Calculated values of net spin moment per atom and formation energy across crystals of three elements

For 16 crystals of three elements, the table reports the net spin moment per atom and formation energy. All entries come from PBEsol calculations that we run in VASP 6.6.1.

```json
[
  {"crystal": "Ti3VO8 (Cmmm)", "net moment per atom (μB)": 0.08, "formation energy (eV/atom)": -2.951},
  {"crystal": "ZnNi2O4 (I4_1/a)", "net moment per atom (μB)": 0.28, "formation energy (eV/atom)": -1.059},
  {"crystal": "ScMn2S3 (Immm)", "net moment per atom (μB)": 1.47, "formation energy (eV/atom)": -0.994},
  {"crystal": "Al8Co3Ir5 (Pmmm)", "net moment per atom (μB)": 0.05, "formation energy (eV/atom)": -0.830},
  {"crystal": "ZnFe2S4 (spinel)", "net moment per atom (μB)": 0.29, "formation energy (eV/atom)": -0.536},
  {"crystal": "MnCoSn2 (P2/m)", "net moment per atom (μB)": 0.68, "formation energy (eV/atom)": -0.094},
  {"crystal": "FePd4Pt3 (I4/mmm)", "net moment per atom (μB)": 0.62, "formation energy (eV/atom)": -0.076},
  {"crystal": "MnPtSb (P-43m)", "net moment per atom (μB)": 1.30, "formation energy (eV/atom)": -0.074},
  {"crystal": "MnCo2Ni5 (Cmmm)", "net moment per atom (μB)": 1.14, "formation energy (eV/atom)": 0.000},
  {"crystal": "Fe2CoPd2 (I4mm)", "net moment per atom (μB)": 1.63, "formation energy (eV/atom)": 0.013},
  {"crystal": "Fe3Co2Ni2 (Cm)", "net moment per atom (μB)": 1.77, "formation energy (eV/atom)": 0.042},
  {"crystal": "Mn2Fe5Co (Amm2)", "net moment per atom (μB)": 1.87, "formation energy (eV/atom)": 0.068},
  {"crystal": "Y6Fe3Cu (P-3)", "net moment per atom (μB)": 0.06, "formation energy (eV/atom)": 0.098},
  {"crystal": "Fe5Cu4Pt (P4/mmm)", "net moment per atom (μB)": 1.34, "formation energy (eV/atom)": 0.115},
  {"crystal": "FeCu2Mo (Pmmm)", "net moment per atom (μB)": 0.00, "formation energy (eV/atom)": 0.253},
  {"crystal": "CoNi3W8 (Pm-3m)", "net moment per atom (μB)": 0.18, "formation energy (eV/atom)": 0.799}
]
```

Across the table, the formation energy gives no clear indication of the net spin moment per atom. For the 5 entries that contain manganese, the average net spin moment per atom comes to 1.29 μB, while the remaining entries average 0.57 μB. With 1.87 μB, Mn2Fe5Co reaches the largest net spin moment per atom of the set. FeCu2Mo marks the other end with 0.00 μB.